### The volume per atom and density of crystals that contain nitrogen

The following table contains the volume per atom and density of 17 crystals that contain nitrogen. None of the values are measured. They were obtained from calculations with SevenNet-l3i5 in SevenNet 0.13.0.

\begin{tabular}{lrrr}
\hline
crystal & structure & volume per atom (Å³) & density (g/cm³) \\
\hline
B3AsPN & P3m1 & 10.6 & 4.0 \\
Ga2InBN4 & Pm & 11.2 & 5.9 \\
Tl12Br8NF & P4/m & 35.1 & 6.7 \\
TiMoN & I-4m2 & 12.2 & 7.2 \\
Nb2WCN2 & I4mm & 10.9 & 10.4 \\
Ti2WMoCN & Imm2 & 12.5 & 8.9 \\
VN & P4/nmm & 8.7 & 6.2 \\
Ta2W3C2N3 & Pm & 10.7 & 15.2 \\
In3As2N & Imm2 & 23.8 & 5.9 \\
NbN & wurtzite & 13.4 & 6.6 \\
Ba3Si6N4O9 & P3 & 14.6 & 4.0 \\
Zr2N2O & I4/mmm & 18.3 & 4.1 \\
HfGe2N4 & R3m & 11.6 & 7.8 \\
Al3BN4 & P-43m & 9.4 & 3.3 \\
Ta3Nb4VN8 & Cm & 10.8 & 10.3 \\
ScHf4AlN2 & P-6m2 & 16.5 & 10.2 \\
ZrNb3C2N2 & P3m1 & 11.5 & 7.6 \\
\hline
\end{tabular}

Of all the entries, VN shows the smallest volume per atom and Tl12Br8NF the largest, with values of 8.7 Å³ and 35.1 Å³ respectively. In this table, the density and the volume per atom show no clear relation to each other. A crystal's density follows from two quantities, the mean atomic mass and the volume per atom. Dividing the first by the second, in u and Å³, and multiplying by 1.6605 gives the density in g/cm³. Calculations of this kind do not show whether all of these crystals can be made, and some of them exist only on paper.